Distance to the site's neighbours, change in volume per atom and substitution energy in a set of point defects in crystals that contain nitrogen

For this report, the distance to the site's neighbours, change in volume per atom and substitution energy of 8 point defects in crystals that contain nitrogen were calculated with SevenNet-l3i5 using SevenNet 0.13.0, and the results are collected in the following table.

| crystal | crystal structure | defect | mean distance to neighbours (Å) | change in volume (%) | substitution energy (eV) |
|---|---|---|---|---|---|
| LiZnN | half-Heusler | Mg-doped, cell of 48 atoms | 2.139 | 1.4 | 0.06 |
| TaN | WC type | C-doped, cell of 36 atoms | 2.233 | 0.1 | 1.65 |
| In2AsN | P3m1 | S-doped, cell of 36 atoms | 2.691 | 3.6 | -2.05 |
| Ti2NbN3 | I4/mmm | W-doped, cell of 30 atoms | 2.131 | -0.6 | 2.09 |
| Hf3CN2 | C2/c | F-doped, cell of 36 atoms | 2.375 | 0.4 | 0.22 |
| Al5GaN6 | R3 | Si-doped, cell of 48 atoms | 1.785 | -0.4 | 0.90 |
| InAlN2 | R3m | S-doped, cell of 28 atoms | 2.362 | 3.5 | 0.65 |
| GaN | zinc blende | Cl-doped, cell of 32 atoms | 2.365 | 4.6 | 2.16 |

Of all the crystals in the table, S-doped In2AsN has the largest distance to the site's neighbours at 2.691 Å, while Si-doped Al5GaN6 has the smallest distance to the site's neighbours at 1.785 Å. Crystals with a larger distance to the site's neighbours tend to have a larger change in volume per atom as well, although this is a general tendency and not a strict rule.

F-doped Hf3CN2 does not follow this trend, however: its distance to the site's neighbours is larger than that of S-doped InAlN2 (2.375 Å against 2.362 Å), yet its change in volume per atom, 0.4 %, is smaller than the 3.5 % of S-doped InAlN2. Although the distance to the site's neighbours of F-doped Hf3CN2 (2.375 Å) is almost equal to that of Cl-doped GaN (2.365 Å), the two crystals differ clearly in change in volume per atom, with 0.4 % and 4.6 %.

The defects are taken to be neutral, and their energies are given for atoms exchanged with the pure elements.